## Computed mean nearest-neighbour distance and band gap for crystals that contain scandium

The table lists the mean nearest-neighbour distance and band gap of 9 crystals that contain scandium. All values come from calculations with PBEsol in VASP 6.6.1.

| crystal | mean nearest-neighbour distance (Å) | band gap (eV) |
|---|---|---|
| ScB2N3 (P3m1) | 1.636 | 1.27 |
| ScInB2S6 (R-3) | 1.964 | 1.24 |
| ScNbAs2 (P-6m2) | 2.626 | 0.00 |
| Sc3InSe2O4 (Amm2) | 2.262 | 0.00 |
| Lu2YScO6 (R32) | 2.076 | 3.49 |
| KScNb2O6 (Amm2) | 2.068 | 0.00 |
| Sc6SiSnB (P-6) | 2.678 | 0.00 |
| Sc3InN4 (Fmmm) | 2.229 | 0.61 |
| Lu3ScSb4 (Pm-3m) | 2.978 | 0.00 |

The table shows a tendency for the mean nearest-neighbour distance to be smaller when the band gap is larger. Compared with ScInB2S6, Lu2YScO6 has a larger band gap (3.49 eV against 1.24 eV) and still a mean nearest-neighbour distance that is larger (2.076 Å against 1.964 Å). Lu3ScSb4 shows the largest mean nearest-neighbour distance in the table, at 2.978 Å, while ScB2N3 shows the smallest mean nearest-neighbour distance, at 1.636 Å.

PBEsol usually gives band gaps smaller than the measured values.